## Crystals that contain phosphorus compared by density, volume per atom and formation energy

The values of density, volume per atom and formation energy in this table are calculated, not measured. They come from PET-OMat-S runs in UPET 0.3.1 for 12 crystals that contain phosphorus. Unlike the other columns, the mean atomic mass follows directly from the formula.

| crystal | structure | density (g/cm³) | volume per atom (Å³) | formation energy (eV/atom) | mean atomic mass (u) |
|---|---|---|---|---|---|
| Lu2PN | P4/mmm | 9.3 | 17.61 | −1.41 | 98.7 |
| TaVMoP3 | P3m1 | 8.0 | 14.60 | −0.78 | 70.1 |
| MnP | Pnma | 5.9 | 12.08 | −0.66 | 43.0 |
| Ca3GeP | Pm-3m | 2.4 | 31.35 | −0.60 | 44.8 |
| Al4InAs2P3 | Cm | 3.4 | 22.83 | −0.49 | 46.6 |
| Al7SbAs3P3 | P1 | 3.2 | 23.14 | −0.48 | 44.9 |
| LiPSe2 | P4/mmm | 4.5 | 18.18 | −0.35 | 49.0 |
| GaInP2 | Pmc2_1 | 4.3 | 23.53 | −0.31 | 61.6 |
| Cr2AsP | P-6m2 | 5.8 | 15.02 | −0.27 | 52.5 |
| CdP2 | Pna2_1 | 4.0 | 23.98 | −0.12 | 58.1 |
| AlIn5P2N4 | Cm | 5.5 | 17.96 | −0.10 | 59.9 |
| CdCuP | P6_3/mmc | 6.6 | 17.35 | 0.03 | 69.0 |

Lu2PN has the highest density in the table, at 9.3 g/cm³. Ca3GeP has the lowest, at 2.4 g/cm³. The volume per atom tends to fall as the density rises. Some crystals do not follow this. Compare Lu2PN with MnP. The density of Lu2PN is higher, at 9.3 g/cm³ versus 5.9 g/cm³. Its volume per atom, at 17.61 Å³ versus 12.08 Å³, is larger all the same. Heavier atoms explain why Lu2PN is denser than MnP. The mean atomic mass is 98.7 u for Lu2PN and 43.0 u for MnP. This difference outweighs the larger volume per atom of Lu2PN. Density depends on nothing but these two quantities.